## Computed formation energy and mean nearest-neighbour distance for a set of crystals that contain antimony

The entries of the following table give the formation energy and mean nearest-neighbour distance of 15 crystals that contain antimony, as computed with MACE-MPA-0 in MACE. The mean atomic mass listed in the table is obtained from the formula, not from the calculations.

```
crystal            formation energy (eV/atom)  mean nearest-neighbour distance (Å)  mean atomic mass (u)
GaIn3SbN3 (Pmm2)                         0.09                               2.2029                  72.2
BiSb3 (R-3m)                             0.00                               2.9540                 143.6
TaSb2 (I4/mcm)                          −0.06                               2.8901                 141.5
InSbTe3 (Cc)                            −0.16                               2.8405                 123.9
V3Sb (Pm-3n)                            −0.16                               2.5468                  68.6
In2SbAs (Pmn2_1)                        −0.17                               2.7257                 106.6
Ga5Sb2As3 (Cm)                          −0.25                               2.5303                  81.7
BaBe2Sb2 (I4/mmm)                       −0.32                               2.7548                  79.8
Hf6FeSb2 (P-62m)                        −0.45                               2.8010                 152.3
ZrGeSb (P4/nmm)                         −0.61                               2.8417                  95.2
LaYSb2Te2 (P4mm)                        −1.20                               3.1739                 121.1
Sb2O3 (P4_2/mcm)                        −1.22                               2.2888                  58.3
SbO2 (I4_1/amd)                         −1.34                               2.1489                  51.3
BaSb2O6 (P-31m)                         −2.09                               2.1043                  53.0
YSbO4 (I4_1/amd)                        −2.40                               1.9712                  45.8
```

The mean atomic mass and the mean nearest-neighbour distance broadly rise together. Where the mean atomic mass is higher, the mean nearest-neighbour distance is usually larger too. The trend does not hold for every pair. For Hf6FeSb2 the mean atomic mass is 152.3 u, higher than the 121.1 u of LaYSb2Te2, but the mean nearest-neighbour distance of Hf6FeSb2 is 2.8010 Å, which is smaller than the 3.1739 Å found for LaYSb2Te2. At 3.1739 Å, the mean nearest-neighbour distance of LaYSb2Te2 is largest among these crystals, and at 1.9712 Å, that of YSbO4 is smallest.